### Crystals of space group I-43m that contain iron: calculated lattice parameter a and net spin moment per atom

The table lists lattice parameter a and net spin moment per atom for 11 crystals of space group I-43m that contain iron, all calculated at the PBE level with VASP.

```
crystal        a (Å)  net moment per atom (μB)
HfTi4Fe24       8.94                      1.55
MgAl4Cd12Fe12   9.88                      0.95
Fe12Re12W5      9.31                      0.71
Y3Zn4Fe4        7.42                      0.60
Ca3Ga4Fe4       7.51                      0.59
Sr3Al4Fe4       7.77                      0.58
V3Al2Cd6Fe2     9.71                      0.45
Al8Fe3Co2       8.79                      0.44
Li6Zn5Fe2       9.13                      0.32
Zn9Fe2Hg2       9.29                      0.30
La6Fe6P17      10.24                      0.17
```

The lattice parameter a ranges from 7.42 Å for Y3Zn4Fe4 to 10.24 Å for La6Fe6P17. Within this set, the lattice parameter a cannot be read off from the net spin moment per atom.